### Computed Young's modulus, Debye temperature and maximum zone-centre phonon frequency without LO shift for crystals that contain aluminium

Here are the Young's modulus, Debye temperature and maximum zone-centre phonon frequency without LO shift of 11 crystals that contain aluminium, as obtained from MEAM calculations with LAMMPS.

| crystal | structure | Young's modulus (GPa) | elastic Debye temperature (K) | max. phonon at Γ, no LO shift (cm⁻¹) |
|---|---|---|---|---|
| AlPd8 | I4/mmm | 126.7 | 278 | 229 |
| AlNi | CsCl type | 188.5 | 507 | 307 |
| Al3Co | P-6m2 | 99.7 | 418 | 313 |
| Al6Co | Immm | 105.3 | 457 | 384 |
| Al3Co | Cu3Au type | 153.3 | 521 | 400 |
| TiAl4Ni | Amm2 | 129.1 | 474 | 406 |
| Al5CoNi4 | P4/mmm | 201.5 | 526 | 415 |
| Al2CoNi | P2_1 | 142.4 | 440 | 448 |
| AlN | NiAs type | 363.9 | 986 | 717 |
| AlN | wurtzite | 191.6 | 712 | 803 |
| AlN | zinc blende | 183.6 | 696 | 805 |

Of all entries, AlN (NiAs type) has the highest Debye temperature (986 K), while the Debye temperature of AlPd8 is lowest (278 K). There is a tendency for the Young's modulus to be higher where the Debye temperature is higher. Al3Co (P-6m2) and AlPd8 go against this: the Debye temperature of Al3Co (P-6m2) is higher (418 K against 278 K), yet its Young's modulus is lower (99.7 GPa against 126.7 GPa). Split the table into the 3 crystals that contain nitrogen and the others: the mean Debye temperature is 798 K for the first group and 453 K for the second.